**Calculated maximum atomic spin moment and gap between filled and empty levels of point defects in crystals that contain oxygen**

The following table gathers 9 point defects in crystals that contain oxygen, together with their maximum atomic spin moment and gap between filled and empty levels as calculated at the r2SCAN+rVV10 level in the unnamed code.

| crystal | crystal structure | defect | max. spin moment of an atom (μB) | gap between filled and empty levels (eV) |
|---|---|---|---|---|
| HfO2 | P4_2/nmc | 12.5% W | 1.10 | 1.7 |
| ZrO2 | P2_1/c | Na-doped, cell of 24 atoms | 0.80 | 0.8 |
| ScInO3 | R32 | In vacancy, cell of 39 atoms | 0.64 | 0.4 |
| LiTaO3 | R3c | In-doped, cell of 40 atoms | 0.50 | 0.4 |
| CoAgO2 | P6_3/mmc | Co vacancy, cell of 31 atoms | 0.63 | 0.2 |
| Mg2SiO4 | spinel | Mg-on-Si antisite, cell of 56 atoms | 0.00 | 0.0 |
| CaCl2O4 | – | Ca vacancy, sheet, cell of 27 atoms | 0.08 | 0.0 |
| PbO2 | Pbcn | Al-doped, cell of 24 atoms | 0.47 | 0.0 |
| CuSiO3 | Pmma | 12.5% Al | 0.69 | 0.0 |

As for the maximum atomic spin moment, the two ends of the range are marked by HfO2 with 12.5% W with 1.10 μB and by the Mg-on-Si antisite in Mg2SiO4 with 0.00 μB. If you plot the gap between filled and empty levels against the maximum atomic spin moment, most points follow a rising trend, so a larger maximum atomic spin moment usually means a larger gap between filled and empty levels. You can see an exception in CuSiO3 with 12.5% Al and In-doped LiTaO3: CuSiO3 with 12.5% Al has the larger maximum atomic spin moment of the two, 0.69 μB compared with 0.50 μB, and still its gap between filled and empty levels (0.0 eV) is smaller than that of In-doped LiTaO3 (0.4 eV).